The entries in the table are the layer spacing and work function of 8 sheets that contain zirconium, computed with PBE+D3(BJ) in GPAW.

| crystal | form | layer spacing (Å) | work function (eV) |
|---|---|---|---|
| ZrTe2 | 5 layers | 6.545 | 4.9 |
| ZrHfTaSe6 | 2 layers | 6.090 | 5.0 |
| ZrMo2S6 | 2 layers | 5.861 | 6.0 |
| ZrSe3 | 2 layers | 9.263 | 5.1 |
| Zr2HfVSe8 | 2 layers | 6.012 | 5.5 |
| ZrCl | parallel, Cl over Cl | 9.313 | 3.8 |
| ZrTaS4 | 2 layers | 5.763 | 5.3 |
| ZrHf2Te3Se3 | 2 layers | 6.435 | 4.9 |

The largest layer spacing in the table belongs to ZrCl (9.313 Å), the smallest to ZrTaS4 (5.763 Å). Crystals with a larger work function tend to have a smaller layer spacing, although the trend is not without exceptions. ZrSe3 and ZrHf2Te3Se3 go against this trend. ZrSe3 has the larger work function of the two (5.1 eV against 4.9 eV), yet its layer spacing, 9.263 Å, is larger than that of ZrHf2Te3Se3, 6.435 Å.